Here we look at 14 films with (001) faces. For each one the table gives work function and density of states near the Fermi level, calculated with SCAN using GPAW 26.7.0. Before these calculations, each structure had been relaxed with PBEsol.

| crystal | crystal structure | film | work function (eV) | DOS within 0.2 eV of the Fermi level (states/eV per atom) |
|---|---|---|---|---|
| HfC(001) | rock salt | 11.5 Å | 4.243 | 0.1 |
| TiTaC2(001) | – | 9 Å, Ti at the surface | 4.032 | 0.3 |
| CsSi(001) | Cmcm | 11.7 Å | 1.535 | 0.3 |
| PtGe(001) | Pnma | 12.2 Å | 4.789 | 0.3 |
| Nb3W3Si8As4(001) | – | 12 Å, As at the surface | 4.831 | 0.4 |
| Hf2Ti3Si10(001) | – | 11 Å, Hf at the surface | 3.582 | 0.4 |
| TiSi2(001) | – | 11 Å, Ti at the surface | 3.797 | 0.5 |
| Ta3Pt2Si2Ge2(001) | – | 13 Å, Pt at the surface | 4.995 | 0.6 |
| Ta3Si4Ge2(001) | – | 13 Å, Si at the surface | 4.285 | 0.6 |
| Ti2PdSi2Ge(001) | – | 9 Å, Pd at the surface | 4.291 | 0.6 |
| TiB(001) | Pnma | 9.1 Å | 3.752 | 0.6 |
| TiSiGe(001) | – | 9 Å, Ge at the surface | 3.898 | 0.7 |
| W(001) | bcc | 9.5 Å | 4.153 | 0.9 |
| Mo(001) | bcc | 11.0 Å | 3.859 | 0.9 |

Of all the crystals here, Ta3Pt2Si2Ge2(001) has the largest work function, with 4.995 eV. The smallest work function is found for CsSi(001), with 1.535 eV. The density of states near the Fermi level does not follow the work function in any obvious way. Neither one rises or falls with the other across the table. The work function alone does not fix the density of states near the Fermi level. TiSi2(001) and Mo(001) have a similar work function, 3.797 eV and 3.859 eV, and still a clearly different density of states near the Fermi level, 0.5 states/eV per atom and 0.9 states/eV per atom.